What follows is a table of minimum direct gaps for 7 crystals that contain arsenic, computed with MS2 in GPAW 26.7.0. For the crystal structures, a relaxation with another method, PBEsol, was done first. I should add that the mean atomic mass was not calculated in the runs. You get it from the formula alone.

```
crystal	structure	minimum direct gap (eV)	mean atomic mass (u)
In2AsP	Pm	0.442	84
GaIn3As2P2	Cm	0.601	78
Ga3In3As4P2	Pm	0.495	76
AlGa7Sb2As6	Pm	0.145	76
AlGaSbAs	P3m1	0.696	73
CaMgAsI	Pmm2	1.767	67
Ga3AsP2	P3m1	1.775	58
```

The minimum direct gap and the mean atomic mass mostly move in opposite directions here, with a larger minimum direct gap usually meaning a lower mean atomic mass. An example that does not fit is GaIn3As2P2, whose minimum direct gap of 0.601 eV is larger than the 0.145 eV of AlGa7Sb2As6, while its mean atomic mass, at 78 u, is higher than the 76 u of AlGa7Sb2As6. Among the 3 crystals that contain indium, the minimum direct gap averages 0.513 eV, while the other crystals average 1.096 eV.